**Films that contain nitrogen: calculated ionisation energy, mean nearest-neighbour distance, electron affinity and minimum direct gap**

The table lists ionisation energy, mean nearest-neighbour distance, electron affinity and minimum direct gap for 16 films that contain nitrogen, all calculated at the r2SCAN level with the unnamed plane-wave code.

| crystal | crystal structure | film | ionisation energy (eV) | mean nearest-neighbour distance (Å) | electron affinity (eV) | minimum direct gap (eV) |
|---|---|---|---|---|---|---|
| YCN(010) | C2/m | 9.3 Å | 2.9 | 1.66 | 2.4 | 0.54 |
| Y3AlN4(11-20) | R-3m | 5.0 Å | 3.1 | 2.16 | 2.6 | 0.49 |
| Lu2YN3(010) | Immm | 7.2 Å | 3.2 | 2.32 | 2.7 | 0.56 |
| ScN(001) | rock salt | 15.8 Å | 3.7 | 2.21 | 3.4 | 0.33 |
| Sc4AlN5(100) | I4/m | 6.9 Å | 3.7 | 2.05 | 2.3 | 1.60 |
| YScInN3(100) | Imm2 | 10.0 Å | 3.8 | 2.16 | 3.6 | 0.21 |
| ScInN2(010) | C2/m | 8.1 Å | 4.2 | 2.17 | 4.1 | 0.19 |
| AlGaAsN(11-20) | P3m1 | 7.0 Å | 5.1 | 2.00 | 3.8 | 1.33 |
| GeN2(001) | Pa-3 | 11.7 Å | 5.2 | 1.63 | 3.6 | 2.11 |
| Al2InN3(11-20) | P3m1 | 9.8 Å | 5.3 | 1.89 | 3.8 | 1.51 |
| Al2In2P3N(11-20) | P3m1 | 9.6 Å | 5.5 | 2.26 | 4.3 | 1.12 |
| Zn7Al7P5S7N2(11-20) | – | 13 Å, N at the surface | 5.5 | 2.18 | 3.3 | 2.23 |
| CdSiN2(010) | Pna2_1 | 6.7 Å | 5.7 | 1.81 | 4.0 | 2.14 |
| GaAlN2(100) | P-4m2 | 14.1 Å | 5.8 | 1.88 | 3.3 | 2.74 |
| AlBN2(010) | Pmc2_1 | 5.0 Å | 6.3 | 1.58 | 3.6 | 3.32 |
| Si2N2O(010) | Cmc2_1 | 5.5 Å | 6.6 | 1.63 | 3.4 | 3.32 |

At 6.6 eV, the ionisation energy of Si2N2O(010) is the highest in the set, while YCN(010) sits at the bottom with 2.9 eV. The ionisation energy mostly follows the minimum direct gap: the larger the one, the higher the other, with some exceptions. YCN(010) and ScInN2(010) go against this: YCN(010) has the larger minimum direct gap (0.54 eV against 0.19 eV), yet its ionisation energy is lower, 2.9 eV against 4.2 eV. The 4 crystals that contain yttrium have a mean ionisation energy of 3.2 eV. The others average 5.2 eV.